A table of maximum zone-centre phonon frequency without LO shift, mean nearest-neighbour distance and minimum optical phonon frequency for crystals that contain tin

Using MACE-MPA-0 in MACE, we obtained the maximum zone-centre phonon frequency without LO shift, mean nearest-neighbour distance and minimum optical phonon frequency of 13 crystals that contain tin. The table shows them. Mean atomic masses are taken from the formula alone.

| crystal | structure | max. phonon at Γ, no LO shift (cm⁻¹) | mean atomic mass (u) | mean nearest-neighbour distance (Å) | min. optical phonon at Γ (cm⁻¹) |
|---|---|---|---|---|---|
| HfSiGeSnO8 | I-4m2 | 939 | 43.83 | 1.77 | 102.2 |
| La2CdSnO6 | P4/mmm | 747 | 60.49 | 2.20 | -199.2 |
| Sr3Ru2SnO9 | Cmmm | 745 | 48.51 | 2.17 | -97.4 |
| SrSn2PbO6 | Fm-3m | 737 | 62.82 | 2.23 | -177.5 |
| BeSnTeC | I2_12_12_1 | 693 | 66.83 | 2.14 | 42.8 |
| CaSnSO2 | P4/mmm | 653 | 44.57 | 2.31 | -270.5 |
| SiGeSn2 | P2_1/m | 315 | 84.53 | 2.50 | 39.0 |
| Zr10AlSnPb6 | P-31m | 303 | 127.84 | 2.94 | 53.4 |
| CsSnPbCl5 | Fmmm | 236 | 79.51 | 2.83 | -60.2 |
| TiPtSn2Se8 | C2/m | 204 | 92.68 | 2.58 | -60.1 |
| LaInRh2Sn | I4mm | 202 | 115.65 | 2.76 | 52.4 |
| AlAg6Sn | Pmm2 | 184 | 99.11 | 2.89 | 53.7 |
| AuPd2Sn | P-6m2 | 179 | 132.13 | 2.74 | 63.4 |

Crystals with a larger mean nearest-neighbour distance tend to have a lower maximum zone-centre phonon frequency without LO shift. Zr10AlSnPb6 and AuPd2Sn go against this trend. The mean nearest-neighbour distance of Zr10AlSnPb6 is larger (2.94 Å against 2.74 Å). Yet its maximum zone-centre phonon frequency without LO shift is higher: 303 cm⁻¹ against 179 cm⁻¹. La2CdSnO6 and BeSnTeC form another counterexample. The mean nearest-neighbour distance of La2CdSnO6 is larger (2.20 Å against 2.14 Å), while its maximum zone-centre phonon frequency without LO shift is higher (747 cm⁻¹ against 693 cm⁻¹). For mean nearest-neighbour distance, Zr10AlSnPb6 stands at the top with 2.94 Å. HfSiGeSnO8 stands at the bottom with 1.77 Å. Imaginary phonon frequencies appear in the table as negative numbers. Their presence means that this form of the structure is not stable.